## Point defects in crystals that contain titanium: density of states near the Fermi level and distance to the site's neighbours

r2SCAN calculations in VASP 6.6.1 supplied the density of states near the Fermi level and distance to the site's neighbours of the 11 point defects in crystals that contain titanium in the following table.

```
crystal     crystal structure                                           defect  DOS within 0.4 eV of the Fermi level (states/eV per atom)  mean distance to neighbours (Å)
TiNb2Mo5                   Cm  20% Ta, −2.4% biaxial strain in the (001) plane                                                      0.756                            2.949
Ti3PdSi4                   Pm                                           25% Bi                                                      0.534                            2.936
TiGe2                    Fddd                                           25% Ta                                                      0.307                            2.795
Ti3Au                   Pm-3n                                           25% Ni                                                      1.069                            2.779
Hf2TiIrSi4                 Pm                                         12.5% Zr                                                      0.433                            2.666
HfTi3Si4                   Pm                                           25% Al                                                      0.472                            2.659
TiCrP                   P-62m                                         16.7% As                                                      0.615                            2.372
TiMo3N4                 P-6m2                                          6.25% S                                                      0.365                            2.327
HfTi3C2N2                Pmmm                                            25% O                                                      0.274                            2.289
Ti4AlN5                  R-3m                                            20% O                                                      0.329                            2.205
HfTi2C3                 P-3m1                                          12.5% W                                                      0.197                            2.178
```

The largest distance to the site's neighbours belongs to TiNb2Mo5 with 20% Ta (2.949 Å) and the smallest to HfTi2C3 with 12.5% W (2.178 Å). The density of states near the Fermi level and the distance to the site's neighbours broadly go together: crystals whose density of states near the Fermi level is higher mostly have a larger distance to the site's neighbours. An exception is TiCrP with 16.7% As: its density of states near the Fermi level is higher than that of TiGe2 with 25% Ta (0.615 states/eV per atom against 0.307 states/eV per atom), yet its distance to the site's neighbours is smaller (2.372 Å against 2.795 Å). The 3 crystals that contain nitrogen have a mean distance to the site's neighbours of 2.274 Å, the remainder one of 2.667 Å.